We look at 17 crystals that contain antimony in this table. The densities were calculated with PBEsol, using VASP. The mean atomic mass is listed for comparison. It is worked out from the formula alone.

```
crystal                density (g/cm³)  mean atomic mass (u)
B6Sb (R-3m)                      4.324                  26.7
B6Sb2AsP3 (Pm)                   4.746                  39.7
SbCl3 (P6_3)                     3.140                  57.0
Mg4Ni3AgSb4 (P-43m)              6.280                  72.4
Sr2SbH (P4/mmm)                  4.230                  74.5
Al3Ga3Sb5P (Cm)                  4.704                  77.5
Ga3In3Sb3AsP2 (Pm)               5.337                  88.0
ScPdSb (half-Heusler)            7.277                  91.0
AlGaInSb3 (I4mm)                 6.012                  96.1
WMoSb2P2 (Cm)                    9.084                  97.5
SbTe3H (R-3)                     6.708                 101.1
In3SbAs2 (Imm2)                  5.635                 102.7
NiSnSb2 (R3m)                    6.333                 105.2
In5Sb3As2 (R3m)                  5.646                 108.9
Sn4Sb3As (Pm-3m)                 7.018                 114.4
SrHfSb6 (P4/mmm)                 7.921                 124.6
Ta4Fe4BiSb3 (P-43m)             12.195                 126.8
```

In most cases a higher mean atomic mass goes with a higher density. In5Sb3As2 and ScPdSb break the pattern. In5Sb3As2 has the higher mean atomic mass, at 108.9 u against 91.0 u. Its density, 5.646 g/cm³, is lower than the 7.277 g/cm³ of ScPdSb. The less dense crystal here is In5Sb3As2, even though its atoms weigh more. They simply take up more room, with 32.0 Å³ per atom instead of the 20.8 Å³ found in ScPdSb. Density is mass over volume, and the volume wins in this case. Compare Sr2SbH with B6Sb2AsP3 as well. For Sr2SbH, the mean atomic mass is higher: 74.5 u against 39.7 u. The density of Sr2SbH is lower all the same, with 4.230 g/cm³ against 4.746 g/cm³. The crystal Sr2SbH has heavier atoms than B6Sb2AsP3, yet a lower density. The reason is space. Each atom in Sr2SbH has a volume of 29.2 Å³, while in B6Sb2AsP3 it is 13.9 Å³. The highest density belongs to Ta4Fe4BiSb3 (12.195 g/cm³). The lowest density belongs to SbCl3 (3.140 g/cm³). SrHfSb6 and Ta4Fe4BiSb3 have nearly the same mean atomic mass, 124.6 u and 126.8 u. Their density differs clearly: 7.921 g/cm³ against 12.195 g/cm³. Keep in mind that these calculations do not show whether every crystal here can be made. Some of them exist only on paper.